For 6 crystals that contain tellurium, the effective electron mass and effective hole mass were computed at the PBE+D3(BJ) level in SIESTA 5.4.2 and are listed here. All calculations started from structures that had been relaxed with PBE. The mean atomic mass in the table was taken from the formula, not calculated.

```
crystal      structure  electron mass (mₑ)  hole mass (mₑ)  mean atomic mass (u)
Zn2Cd2TeS3        Pmm2               0.112             0.5                  72.4
Mg2Zn2TeSe3       Fmm2               0.138             0.4                  68.0
Cd7Te2Se2S3       Imm2               0.073             0.2                  92.6
Sb4Te5Se            Cm               0.143             0.2                 120.4
MgZn2CdTeS3       Pmm2               0.148             0.5                  61.4
Mg2Zn2TeS3        Pmm2               0.189             0.6                  50.4
```

Of the crystals in the table, Mg2Zn2TeS3 had the largest effective electron mass (0.189 mₑ) and Cd7Te2Se2S3 the smallest effective electron mass (0.073 mₑ). In most cases, the crystals with the larger effective electron mass showed the lower mean atomic mass. An exception to this was found in Sb4Te5Se compared with Zn2Cd2TeS3: 0.143 mₑ against 0.112 mₑ for the effective electron mass, which is larger for Sb4Te5Se, but 120.4 u against 72.4 u for the mean atomic mass, which is higher for Sb4Te5Se. We split the table into the 3 crystals that contain magnesium and the rest. Their mean effective electron masses were 0.158 mₑ and 0.109 mₑ.